# Calculated maximum atomic spin moment and Fermi velocity of crystals of three elements

The following table gives the calculated maximum atomic spin moment and Fermi velocity for each of 10 crystals of three elements. All values were obtained with revPBE in FLEUR. Before these calculations, the structures were relaxed with a different method, PBE.

| crystal | structure | max. spin moment of an atom (μB) | mean Fermi velocity (×10⁵ m/s) |
|---|---|---|---|
| FeNiPt2 | P4/mmm | 3.249 | 3.7 |
| TaNbCo2 | P4/mmm | 1.456 | 3.4 |
| MnCoSb | half-Heusler | 3.222 | 3.3 |
| FeNiPt2 | Pmmm | 3.111 | 3.1 |
| NiPdPt2 | Pmmm | 0.869 | 2.7 |
| MnCdO2 | R-3m | 4.372 | 2.3 |
| AlCo2Ni | I4/mmm | 1.359 | 2.3 |
| LiNiO2 | R-3m | 0.800 | 1.6 |
| GaCuO2 | P3m1 | 0.030 | 1.3 |
| DyPtBi | half-Heusler | 4.772 | 0.3 |

The maximum atomic spin moment ranges from 0.030 μB for GaCuO2 to 4.772 μB for DyPtBi. No clear tendency links the Fermi velocity with the maximum atomic spin moment in this set of crystals.